The table lists 9 crystals of space group P-43m with their Debye temperature, shear modulus and formation energy, calculated with MACE-MPA-0+D3(BJ) in MACE.

```
crystal,elastic Debye temperature (K),shear modulus (GPa),formation energy (eV/atom)
In4Sb3P,187,17,-0.06
CaMg7Si4,475,33,-0.15
NbAu3Se4,133,11,-0.24
NaCaIn3P4,231,16,-0.29
Al4AsP3,474,42,-0.54
Ti4Co4SbAs3,458,82,-0.77
Hf4Si3GeO16,282,19,-3.00
Hf3SnO8,329,46,-3.27
Hf3SiO8,490,95,-3.58
```

The shear modulus and the formation energy tend to move in opposite directions: a higher shear modulus usually means a lower formation energy. For In4Sb3P and NbAu3Se4, the shear modulus is 17 GPa and 11 GPa, and the formation energy is −0.06 eV/atom and −0.24 eV/atom. Here the crystal with the higher shear modulus has the higher formation energy, against the tendency. Averaged over the 3 crystals that contain oxygen, the formation energy is −3.28 eV/atom. For the remaining crystals the mean is −0.34 eV/atom.